# Calculated mean nearest-neighbour distance, band gap and density for a set of crystals of space group Amm2 that contain oxygen

For 15 crystals of space group Amm2 that contain oxygen, the mean nearest-neighbour distance, band gap and density listed in the table are results of calculations carried out with the unnamed plane-wave code at the r2SCAN level. The mean atomic mass given in the table is not a calculated result but follows directly from the chemical formula.

```
crystal      mean nearest-neighbour distance (Å)  band gap (eV)  mean atomic mass (u)  density (g/cm³)
Zr3HfO8                                    2.069           4.70                 48.35            7.137
BaCaHf2O6                                  2.156           4.32                 63.04            7.383
CsLaHf2O6                                  2.213           3.90                 72.48            8.377
BaSrZr2O6                                  2.236           3.81                 50.34            5.738
ZrTiAl4O10                                 1.865           3.63                 25.44            3.969
CsLaZrHfO6                                 2.210           3.58                 63.75            7.289
Sr2ZrTiO6                                  2.071           3.24                 41.03            5.119
KLuTi2O6                                   1.991           2.76                 40.58            5.737
CaTiO3                                     1.972           2.69                 27.19            3.893
NbAlPb2O6                                  2.042           2.36                 63.03            8.497
SrTi2SnO6                                  1.969           1.98                 39.81            5.350
K4Na4I3ClO2                                2.559           1.92                 49.75            2.774
BaSn2PbO6                                  2.166           1.80                 67.79            8.087
WSnO5                                      1.894           0.29                 54.65            6.518
Ti5VO10                                    1.926           0.00                 28.14            4.046
```

On the whole, the mean nearest-neighbour distance and the mean atomic mass rise together: where the mean nearest-neighbour distance is larger, the mean atomic mass is usually higher too. One departure from the trend concerns Sr2ZrTiO6 and WSnO5. Although the mean nearest-neighbour distance of Sr2ZrTiO6 is larger, at 2.071 Å compared with 1.894 Å, its mean atomic mass is lower, 41.03 u against 54.65 u. Of the crystals in the table, K4Na4I3ClO2 has the largest mean nearest-neighbour distance, at 2.559 Å, while ZrTiAl4O10 has the smallest, at 1.865 Å.